# Results for point defects in crystals that contain titanium: change in volume per atom, density of states near the Fermi level and distance to the site's neighbours

Below are 20 point defects in crystals that contain titanium. For each, the change in volume per atom, density of states near the Fermi level and distance to the site's neighbours were calculated. The calculations used HSE06 in the unnamed code.

```
crystal,crystal structure,defect,change in volume (%),DOS within 0.4 eV of the Fermi level (states/eV per atom),mean distance to neighbours (Å)
TiAu,P4/nmm,"Cd-doped, cell of 32 atoms",0.46,0.4,3.0000
Ti2Pd,I4/mmm,"Zr-doped, cell of 27 atoms",1.51,0.5,2.9815
Ti3Pd5,P4/mmm,"Zr-doped, cell of 32 atoms",1.23,0.5,2.9650
Ti5Al2C3,R-3m,"Ga-doped, cell of 40 atoms",-0.17,0.3,2.9607
Ti3In,P6_3/mmc,"Cd-doped, cell of 24 atoms",-0.06,0.7,2.9344
Ti2Sn,P6_3/mmc,6.25% Sb,-0.08,0.5,2.9073
Ti2Rh,I4/mmm,"Ta-doped, cell of 27 atoms",0.57,0.3,2.8960
TiAg,P4/nmm,"Cu-doped, cell of 32 atoms",-0.90,0.3,2.8887
TiAl,P4/mmm,"Hf-doped, cell of 32 atoms",1.14,0.6,2.8796
Ti,hcp,2.08% Ga,-0.40,0.7,2.8652
TiPd3,P6_3/mmc,8.33% Au,1.29,0.4,2.7755
TiSi,Pnma,"Cd-doped, cell of 32 atoms",2.22,0.3,2.6831
Ti5Ge3O,P6_3/mcm,"Zr-doped, cell of 36 atoms",1.48,0.4,2.6830
TiSe,NiAs type,"Zr-doped, cell of 36 atoms",1.15,0.4,2.6477
Ti5Si3,P6_3/mcm,"V-doped, cell of 48 atoms",-0.62,0.4,2.5520
TiC,rock salt,"Cl-doped, cell of 54 atoms",1.79,0.1,2.3474
Ti7TaC4,R3m,"Nb-doped, cell of 48 atoms",0.07,0.4,2.1417
Ti2O,CdI2 type,11.1% N,0.13,0.2,2.0858
Ti2N,rutile,6.25% V,-1.02,0.3,2.0155
Ba3TiTa2O9,P-3m1,"N-doped, cell of 45 atoms",0.05,0.2,1.9751
```

The table shows no clear relation between the distance to the site's neighbours and the change in volume per atom. Compare Ta-doped Ti2Rh and Cu-doped TiAg. Their distance to the site's neighbours is close, at 2.8960 Å and 2.8887 Å. Their change in volume per atom is far apart, at 0.57 % and -0.90 %.